For 9 crystals of space group Cm, the table gives the band gaps as calculated with r2SCAN using VASP. The geometries used here had been relaxed with LDA. The column of mean atomic mass is taken from the formula of each crystal.

```
crystal      band gap (eV)  mean atomic mass (u)
Al4Ni8Bi3Sb          0.000                 82.89
PbGeO3               0.261                 65.57
MgCd2O3              0.886                 49.52
Ga2Cd3GeO8           1.035                 48.38
Ga2Cd3SiO8           1.264                 45.20
Al4CoNi3Si4          0.000                 37.94
Si10GeC              0.000                 30.46
ScAl2N3              4.338                 23.49
Al2B3P3N2            0.000                 20.73
```

Sorting the table by mean atomic mass leaves the band gap without a clear pattern.